# Computed values of maximum atomic spin moment and gap between filled and empty levels, point defects in crystals that contain tellurium

We ran HSE06 calculations in VASP 6.6.1 for 10 point defects in crystals that contain tellurium. The table gives the resulting maximum atomic spin moment and gap between filled and empty levels for each of them. The atomic positions and cell shapes were relaxed with rev-vdW-DF2 first.

| crystal | crystal structure | defect | max. spin moment of an atom (μB) | gap between filled and empty levels (eV) |
|---|---|---|---|---|
| MoTeSe | P-3m1 | Br-doped, +1.2% biaxial strain in the (0001) plane, cell of 24 atoms | 0.33 | 0.00 |
| GeBi2Sb2Te7 | P3m1 | Ti-doped, cell of 36 atoms | 1.03 | 0.30 |
| MoTe2 | R3m | 8.33% Fe | 2.83 | 0.40 |
| WMoTe2Se2 | P3m1 | Mo-on-Te antisite (next to 3 W), cell of 24 atoms | 1.67 | 0.45 |
| GeBi4Te7 | P-3m1 | Ge interstitial, cell of 37 atoms | 0.00 | 0.00 |
| Sc2Ge2Te5 | P-3m1 | Te-on-Sc antisite, cell of 36 atoms | 0.24 | 0.00 |
| Mo2TeSe3 | P3m1 | Mo-on-Se antisite (site 1 of 3), cell of 24 atoms | 2.04 | 0.74 |
| WMoTeS3 | P3m1 | Mo-on-Te antisite, cell of 24 atoms | 1.79 | 0.03 |
| WMoTe3S | P3m1 | Cl-doped, +2.4% biaxial strain in the (0001) plane, cell of 24 atoms | 1.03 | 0.29 |
| WMoTe4 | P-6m2 | Al-doped, cell of 24 atoms | 0.29 | 0.00 |

Splitting the table helps here: the 3 crystals that contain selenium have an average gap between filled and empty levels of 0.40 eV, the other crystals one of 0.15 eV. Crystals with a larger maximum atomic spin moment mostly have a larger gap between filled and empty levels as well. The Mo-on-Te antisite in WMoTeS3 and Ti-doped GeBi2Sb2Te7 go against this tendency. With a maximum atomic spin moment of 1.79 μB, the Mo-on-Te antisite in WMoTeS3 is above Ti-doped GeBi2Sb2Te7 (1.03 μB), while the gap between filled and empty levels of the Mo-on-Te antisite in WMoTeS3, 0.03 eV, is smaller than that of Ti-doped GeBi2Sb2Te7, 0.30 eV.